All entries in the table come from PBE calculations in VASP 6.6.1 and give the mean nearest-neighbour distance and band gap of 13 films that contain tellurium.

```
crystal         crystal structure    film  mean nearest-neighbour distance (Å)  band gap (eV)
As2Te2S(010)                 C2/m   3.9 Å                                2.495            1.0
PdTeSe(010)                  C2/m   4.0 Å                                2.520            0.0
Zn2CrTe3(010)                Imm2  13.2 Å                                2.645            0.0
Sb4Te5Se(010)                  Cm   4.2 Å                                2.743            1.5
MnTe(11-20)             NiAs type   8.4 Å                                2.768            0.0
MgTe(10-10)              wurtzite  16.0 Å                                2.775            2.4
AgInTe2(110)                I-42d   7.0 Å                                2.775            1.1
ZrTe(010)                    Pnma   5.7 Å                                2.833            0.0
MnCdTe2(11-20)              P-3m1   8.5 Å                                2.873            0.2
Bi4Te3(11-20)                R-3m   4.4 Å                                2.999            0.0
InTe(100)                  I4/mcm  12.9 Å                                3.020            0.4
Pb5Te4Se(100)                C2/m  13.2 Å                                3.038            0.9
Pb2TeSe(11-20)               R-3m   6.8 Å                                3.081            0.0
```

As2Te2S(010) sits at the bottom of the mean nearest-neighbour distance range with 2.495 Å, and Pb2TeSe(11-20) at the top with 3.081 Å. No clear trend connects mean nearest-neighbour distance with band gap in this set. MnTe(11-20) and MgTe(10-10) nearly match in mean nearest-neighbour distance (2.768 Å, 2.775 Å) but not in band gap (0.0 eV, 2.4 eV).